We calculated the band gaps of 11 crystals that contain tin with optB86b-vdW, using VASP, and collect the results here. All calculations start from structures relaxed with r2SCAN. Note that the mean atomic mass comes from the formula alone, not from the calculations.

| crystal | mean atomic mass (u) | band gap (eV) |
|---|---|---|
| Cd4Ge3SnAs8 (C2) | 87 | 0.00 |
| SiSn2Pb (P2_1/m) | 118 | 0.00 |
| Cu3Sn (Pmmn) | 77 | 0.00 |
| Si3GeSn2 (Imm2) | 66 | 0.00 |
| ZnSn2Te3 (P-3m1) | 114 | 0.00 |
| ZnSnAsP (Cc) | 72 | 0.30 |
| Zn2Sn2AsP3 (C2) | 67 | 0.52 |
| Si3Sn9O16 (C222) | 50 | 1.30 |
| MgAl2SnO6 (R32) | 29 | 1.73 |
| Ba3Ti2SnO9 (Cmmm) | 51 | 2.31 |
| WSnO4 (P2_13) | 61 | 3.59 |

The band gap and the mean atomic mass tend to move in opposite directions, so a larger band gap usually comes with a lower mean atomic mass. Compare ZnSnAsP and Si3GeSn2. The band gap is larger for ZnSnAsP (0.30 eV against 0.00 eV), but the mean atomic mass of ZnSnAsP is higher (72 u against 66 u), contrary to the trend.